# Oxygen vacancies: gap between filled and empty levels and defect formation energy

For 10 oxygen vacancies, the table gives the gap between filled and empty levels and defect formation energy that r2SCAN calculations in GPAW yield.

| crystal | crystal structure | defect | gap between filled and empty levels (eV) | defect formation energy (eV) |
|---|---|---|---|---|
| Al5HO8 | P6_3mc | O vacancy (site 2 of 4), cell of 27 atoms | 3.5 | 7.21 |
| Zr3SiO8 | Cmmm | O vacancy (next to 3 Zr), cell of 23 atoms | 0.6 | 6.74 |
| LaTaO4 | P2_1/c | O vacancy (site 3 of 4), cell of 23 atoms | 0.6 | 6.73 |
| Ta2O5 | Pbam | O vacancy (site 1 of 3), cell of 27 atoms | 0.5 | 6.23 |
| BaTiO3 | Pm | O vacancy (next to 1 Ti), cell of 29 atoms | 0.0 | 5.57 |
| HfGe2SnO8 | Cmm2 | O vacancy (site 2 of 4), cell of 23 atoms | 1.5 | 5.01 |
| Si3SnO8 | Cmmm | O vacancy (next to 1 O, 2 Si and 1 Sn), cell of 23 atoms | 3.5 | 4.27 |
| Cd6SnO8 | Fm-3m | O vacancy (6-fold site), cell of 29 atoms | 0.0 | 3.43 |
| Zn2SnO4 | spinel | O vacancy, cell of 27 atoms | 1.0 | 3.01 |
| Al2O3 | R-3c | O vacancy, cell of 39 atoms | 4.8 | 1.92 |

Across the table, the defect formation energy and the gap between filled and empty levels vary without any evident connection. All defects here carry no charge, and their energies assume that atoms are exchanged with the pure elements.